Calculated values of static permittivity, minimum optical phonon frequency and formation energy for crystals that contain copper

Calculations with r2SCAN in the unnamed code were carried out for 14 crystals that contain copper. The resulting static permittivity, minimum optical phonon frequency and formation energy are summarized in the table.

```
crystal      structure  static relative permittivity  min. optical phonon at Γ (cm⁻¹)  formation energy (eV/atom)
Cu3PS4          Pmn2_1                          9.94                             67.7                     -0.3912
Li2CuPS4           I-4                          7.61                             90.0                     -0.8638
CuAg2C3S3N3         Cm                          6.21                             31.8                      0.1687
LiTaCu2Te4       P-42m                          7.16                             58.9                     -0.4825
ZnCu2SiSeS3         Cm                          9.47                             78.1                     -0.6368
HfZnCu2S4        I-42m                         10.06                             66.6                     -0.9643
NbCu3Se4         P-43m                          7.22                             76.5                     -0.6096
CuBSe2           I-42d                          9.90                             78.0                     -0.1863
CuCSN           P6_3mc                          5.30                             26.5                      0.0972
Y2InCu3O6         C2/m                         10.00                             36.6                     -2.1542
MgCu2SiSe3S         Cm                          9.03                             65.3                     -0.6929
Y2ScCu3O6         C2/m                         11.24                             41.9                     -2.5894
ScGaCu2S4        I-42m                         10.29                             74.8                     -1.0450
TaCuAg2Te4       P-42m                          7.48                             39.4                     -0.2967
```

The static permittivity is highest for Y2ScCu3O6 (11.24) and lowest for CuCSN (5.30). In most cases, the formation energy is lower where the static permittivity is higher.

Counter to the trend, Cu3PS4 shows a formation energy of -0.3912 eV/atom, which is higher than the -0.8638 eV/atom found for Li2CuPS4, even though Cu3PS4 has the higher static permittivity (9.94 against 7.61). For Cu3PS4 and Y2InCu3O6, the static permittivity is almost identical (9.94 against 10.00), whereas the formation energy differs clearly (-0.3912 eV/atom against -2.1542 eV/atom).

These calculations leave open whether every crystal listed can actually be prepared. Some of them exist only on paper.